Calculated values of Poisson's ratio and Young's modulus are tabulated for 11 crystals of space group P4/mmm. The method is PBE and the program VASP.

```json
[
  {"crystal": "RhW", "Poisson's ratio": 0.275, "Young's modulus (GPa)": 398.89},
  {"crystal": "WSiGe", "Poisson's ratio": 0.182, "Young's modulus (GPa)": 371.13},
  {"crystal": "Sr2HfPbO6", "Poisson's ratio": 0.265, "Young's modulus (GPa)": 191.11},
  {"crystal": "Mg2TeS", "Poisson's ratio": 0.229, "Young's modulus (GPa)": 91.65},
  {"crystal": "LiPSe2", "Poisson's ratio": 0.261, "Young's modulus (GPa)": 89.98},
  {"crystal": "Al3NiAg2", "Poisson's ratio": 0.373, "Young's modulus (GPa)": 80.33},
  {"crystal": "GePbSe2", "Poisson's ratio": 0.244, "Young's modulus (GPa)": 79.60},
  {"crystal": "CdPbSe2", "Poisson's ratio": 0.291, "Young's modulus (GPa)": 63.42},
  {"crystal": "MgZnTe2", "Poisson's ratio": 0.312, "Young's modulus (GPa)": 55.56},
  {"crystal": "BaSrCl4", "Poisson's ratio": 0.330, "Young's modulus (GPa)": 31.97},
  {"crystal": "GaBi", "Poisson's ratio": 0.408, "Young's modulus (GPa)": 23.17}
]
```

Where the Poisson's ratio is higher, the Young's modulus is mostly lower. The tendency does not hold for RhW and Mg2TeS. Although RhW has the higher Poisson's ratio of the two (0.275, 0.229), its Young's modulus of 398.89 GPa is higher than the 91.65 GPa of Mg2TeS. The tendency also fails for Sr2HfPbO6 and GePbSe2. Although Sr2HfPbO6 has the higher Poisson's ratio of the two (0.265, against 0.244 for GePbSe2), its Young's modulus is higher: 191.11 GPa as opposed to 79.60 GPa. Of all the entries, GaBi has the highest Poisson's ratio, at 0.408. The lowest is that of WSiGe, at 0.182.